## Maximum zone-centre phonon frequency without LO shift, minimum optical phonon frequency and density of states near the Fermi level for crystals of space group P6/mmm

We calculated the maximum zone-centre phonon frequency without LO shift, minimum optical phonon frequency and density of states near the Fermi level for 13 crystals of space group P6/mmm with r2SCAN in the unnamed code, and the results are listed below. One column is different from the rest: the mean atomic mass follows from the formula and is not a calculated result.

```
crystal   mean atomic mass (u)  max. phonon at Γ, no LO shift (cm⁻¹)  min. optical phonon at Γ (cm⁻¹)  DOS within 0.2 eV of the Fermi level (states/eV per atom)
YIr5                       175                                   214                           -45.31                                                        1.2
FeSb                        89                                   222                            66.36                                                        0.6
InNi                        87                                   245                            76.71                                                        0.4
LiPt5                      164                                   247                           -79.10                                                        0.6
FeSn                        87                                   265                            84.06                                                        0.5
LaIr3Ge2                   143                                   267                            49.23                                                        0.3
InFe                        85                                   278                            56.33                                                        0.5
LaIr3Si2                   129                                   426                            68.76                                                        0.2
ZrCo3B2                     48                                   659                           146.95                                                        0.5
NbB2                        38                                   797                           426.23                                                        0.3
TaB2                        68                                   805                           409.34                                                        0.3
MoB2                        39                                   867                           285.45                                                        0.5
VB2                         24                                   936                           479.48                                                        0.4
```

The minimum optical phonon frequency runs from -79.10 cm⁻¹ for LiPt5 up to 479.48 cm⁻¹ for VB2. As a general tendency, the minimum optical phonon frequency is lower where the mean atomic mass is higher.

LaIr3Si2 and InFe go against this. With 129 u, LaIr3Si2 has the higher mean atomic mass (for InFe it is 85 u), but the minimum optical phonon frequency of LaIr3Si2, 68.76 cm⁻¹, is higher than that of InFe, 56.33 cm⁻¹. The crystals that contain boron, 5 in all, have a mean minimum optical phonon frequency of 349.49 cm⁻¹, while the other crystals have a mean of 34.63 cm⁻¹. Look at the series VB2 479.48 cm⁻¹, NbB2 426.23 cm⁻¹, TaB2 409.34 cm⁻¹. Only one element is swapped, each time for the next one down its group, and the minimum optical phonon frequency goes down every time. If you spot a negative number among the phonon frequencies below, read it as an imaginary frequency. Imaginary frequencies mean the structure is not stable in the form shown.